Below you will find 9 crystals of three elements, each with its minimum direct gap and mean nearest-neighbour distance as calculated in the unnamed code with r2SCAN+rVV10.

| crystal | structure | minimum direct gap (eV) | mean nearest-neighbour distance (Å) |
|---|---|---|---|
| MgGeO3 | R-3 | 5.0 | 1.89 |
| HfSnO4 | Cmmm | 3.1 | 2.07 |
| Sc4GaN5 | Immm | 1.2 | 2.20 |
| TiSiS4 | P-4m2 | 1.6 | 2.21 |
| PdSeS | P2_1/c | 0.9 | 2.28 |
| Cs2Sn2O3 | R-3m | 1.1 | 2.37 |
| WSeS | P3m1 | 0.9 | 2.46 |
| Cd3Hg2Te5 | R3m | 0.3 | 2.82 |
| YPtSb | half-Heusler | 0.5 | 2.84 |

The mean nearest-neighbour distance ranges from 1.89 Å for MgGeO3 up to 2.84 Å for YPtSb. The mean nearest-neighbour distance and the minimum direct gap mostly move in opposite directions here, with a larger mean nearest-neighbour distance usually meaning a smaller minimum direct gap. Compare TiSiS4 with Sc4GaN5: the mean nearest-neighbour distance is 2.21 Å for TiSiS4 and 2.20 Å for Sc4GaN5, so TiSiS4 has the larger mean nearest-neighbour distance. Even so, its minimum direct gap of 1.6 eV is larger than the 1.2 eV of Sc4GaN5.